This section treats 9 crystals that contain hafnium. The table gives their formation energy and Debye temperature, each computed with SevenNet-0 in SevenNet 0.13.0.

```
crystal      structure  formation energy (eV/atom)  elastic Debye temperature (K)
Zr2HfTi3N6        P3m1                      -1.731                            576
Hf3V2N5           R-3m                      -1.452                            385
Hf8C3N3             Cm                      -1.232                            361
HfTiTaCo9         P4mm                      -0.263                            322
HfTaO4          P4/mmm                      -2.927                            425
Hf2Ti3NbN6          Cm                      -1.668                            516
Hf2TaNi2Si3         Cm                      -0.826                            297
SrHf2PbO6         Amm2                      -3.017                            400
Hf2CN4           P-3m1                      -1.201                            289
```

Among these crystals, HfTiTaCo9 has the highest formation energy, -0.263 eV/atom, and SrHf2PbO6 the lowest, -3.017 eV/atom. The Debye temperature and the formation energy largely run against each other: where the Debye temperature is higher, the formation energy is usually lower.

Compare Zr2HfTi3N6 with SrHf2PbO6. The Debye temperature of Zr2HfTi3N6 is higher (576 K against 400 K), while its formation energy is higher (-1.731 eV/atom against -3.017 eV/atom). Another exception involves HfTiTaCo9 and Hf2CN4. Although HfTiTaCo9 has the higher Debye temperature of the two, 322 K compared with 289 K, its formation energy (-0.263 eV/atom) is higher than that of Hf2CN4 (-1.201 eV/atom).